Each row of the table belongs to one of 13 point defects in crystals that contain oxygen and gives maximum atomic spin moment and change in volume per atom, calculated with PBEsol in the unnamed plane-wave code.

| crystal | crystal structure | defect | max. spin moment of an atom (μB) | change in volume (%) |
|---|---|---|---|---|
| Ga2O3 | R-3c | 16.7% N | 0.6 | 1.94 |
| SrTiO3 | cubic perovskite | 12.5% Gd | 6.4 | 4.23 |
| Na2MoO4 | spinel | V-doped, cell of 56 atoms | 0.2 | -0.45 |
| MgSiO3 | C2/c | 25% Sb | 0.2 | 6.45 |
| ScGaCu2O4 | P-3m1 | Hg-doped, cell of 32 atoms | 0.1 | 4.32 |
| SiGeO4 | C222_1 | In-doped, cell of 24 atoms | 0.2 | 6.97 |
| SiO2 | P4_12_12 | 6.25% C | 1.0 | 4.51 |
| VO2 | Pnma | Cr-doped, cell of 24 atoms | 2.2 | 0.10 |
| ScSbO4 | I-4 | Cd-doped, cell of 48 atoms | 0.2 | -2.46 |
| K3NbO8 | I-42m | 16.7% Ca | 0.2 | -3.05 |
| MgO | rock salt | Ti-doped, cell of 54 atoms | 1.3 | 0.63 |
| NiMoO4 | P2/c | F-doped, cell of 24 atoms | 1.4 | 1.03 |
| ZrO2 | P2_1/c | Ru-doped, cell of 24 atoms | 1.2 | -0.89 |

Across the table, the maximum atomic spin moment and the change in volume per atom vary without a clear connection. In-doped SiGeO4 shows the largest change in volume per atom here (6.97 %), K3NbO8 with 16.7% Ca the smallest (-3.05 %).